# Calculated distance to the site's neighbours and substitution energy for point defects in crystals that contain caesium

Using UPET with PET-OMat-S+D3(BJ), the distance to the site's neighbours and substitution energy were calculated for 11 point defects in crystals that contain caesium. The table shows the results.

```json
[
  {"crystal": "CsKGaAgF6", "crystal structure": "F-43m", "defect": "Rb-doped, cell of 40 atoms", "mean distance to neighbours (Å)": 3.0442, "substitution energy (eV)": -0.03},
  {"crystal": "CsK3Br4", "crystal structure": "Im-3m", "defect": "S-doped, cell of 32 atoms", "mean distance to neighbours (Å)": 3.4247, "substitution energy (eV)": 2.82},
  {"crystal": "CsKF2", "crystal structure": "P4/mmm", "defect": "Sr-doped, cell of 32 atoms", "mean distance to neighbours (Å)": 2.4573, "substitution energy (eV)": -1.34},
  {"crystal": "CsAuTe", "crystal structure": "Pmma", "defect": "As-doped, −2.4% biaxial strain in the (001) plane, cell of 24 atoms", "mean distance to neighbours (Å)": 2.4541, "substitution energy (eV)": 1.33},
  {"crystal": "CsICl2", "crystal structure": "R-3m", "defect": "Se-doped, cell of 32 atoms", "mean distance to neighbours (Å)": 2.4190, "substitution energy (eV)": 1.60},
  {"crystal": "CsMo3S3", "crystal structure": "P6_3/m", "defect": "Ti-doped, cell of 28 atoms", "mean distance to neighbours (Å)": 2.6468, "substitution energy (eV)": -0.72},
  {"crystal": "Cs2PtF6", "crystal structure": "Fm-3m", "defect": "Cu-doped, cell of 36 atoms", "mean distance to neighbours (Å)": 1.9048, "substitution energy (eV)": 1.22},
  {"crystal": "Cs2SiF6", "crystal structure": "Fm-3m", "defect": "Sb-doped, cell of 36 atoms", "mean distance to neighbours (Å)": 2.0595, "substitution energy (eV)": 5.45},
  {"crystal": "Cs2AgSbCl6", "crystal structure": "Fm-3m", "defect": "Te-doped, cell of 30 atoms", "mean distance to neighbours (Å)": 2.7555, "substitution energy (eV)": 2.91},
  {"crystal": "Cs2YAgCl6", "crystal structure": "Fm-3m", "defect": "S-doped, cell of 30 atoms", "mean distance to neighbours (Å)": 2.5176, "substitution energy (eV)": 2.87},
  {"crystal": "CsRb3H4", "crystal structure": "Pm-3m", "defect": "K-doped, cell of 32 atoms", "mean distance to neighbours (Å)": 2.8532, "substitution energy (eV)": -0.17}
]
```

Sorting by substitution energy does not bring the distance to the site's neighbours into any recognisable order for this set. Looking at the substitution energy column, the highest value belongs to Sb-doped Cs2SiF6 (5.45 eV) and the lowest to Sr-doped CsKF2 (-1.34 eV). Each defect is neutral, and its energy is counted for atoms exchanged with the pure elements.